The table below lists the maximum atomic spin moment and bulk modulus of 7 crystals of two elements. All values were calculated with PBE in GPAW 26.7.0.

```
crystal             max. spin moment of an atom (μB)  bulk modulus (GPa)
MnF2 (P4_2/mnm)                                  4.4                  87
MnSe (wurtzite)                                  4.3                  51
MnS (R-3m)                                       4.0                  79
FeCo3 (Cu3Au type)                               2.6                 204
FeCu3 (Cu3Au type)                               2.6                 138
CoRh (WC type)                                   2.0                 216
CrC (rock salt)                                  1.5                 241
```

There is a tendency here: a higher bulk modulus usually goes along with a smaller maximum atomic spin moment. Here is one case that does not fit: the bulk modulus is 87 GPa for MnF2 and 51 GPa for MnSe, while the maximum atomic spin moment is 4.4 μB for MnF2 and 4.3 μB for MnSe, so MnF2 has the larger maximum atomic spin moment of the two. Of all the crystals in the table, CrC has the highest bulk modulus, 241 GPa, and MnSe has the lowest, 51 GPa. If you take only the 3 crystals that contain manganese, their bulk modulus averages 72 GPa, compared with 200 GPa for the rest.